# Crystals that contain antimony: calculated mean nearest-neighbour distances

The following values of mean nearest-neighbour distances were obtained from PBE+D4 calculations in CP2K for 7 crystals that contain antimony. The mean atomic mass is not a result of the calculations, but follows directly from the formula.

| crystal | mean atomic mass (u) | mean nearest-neighbour distance (Å) |
|---|---|---|
| Bi2SbAsTe5Se (Pm) | 133 | 2.9655 |
| Bi2Sb2Te3Se3 (Cm) | 128 | 2.9174 |
| Sb2Te2O (P4/nmm) | 103 | 2.6694 |
| AlGa3InSb5 (Imm2) | 96 | 2.6843 |
| Sb2Se2O (P4/nmm) | 83 | 2.5359 |
| SrZnSbF (P4/nmm) | 73 | 2.6348 |
| Sb2S2O (P4/nmm) | 65 | 2.4509 |

On the whole, a larger mean nearest-neighbour distance goes together with a higher mean atomic mass in this table. The tendency does not hold for every pair. For AlGa3InSb5, the mean nearest-neighbour distance is larger than for Sb2Te2O (2.6843 Å and 2.6694 Å), but the mean atomic mass is lower (96 u and 103 u). Of all crystals listed, Bi2SbAsTe5Se has the largest mean nearest-neighbour distance (2.9655 Å), while Sb2S2O has the smallest (2.4509 Å).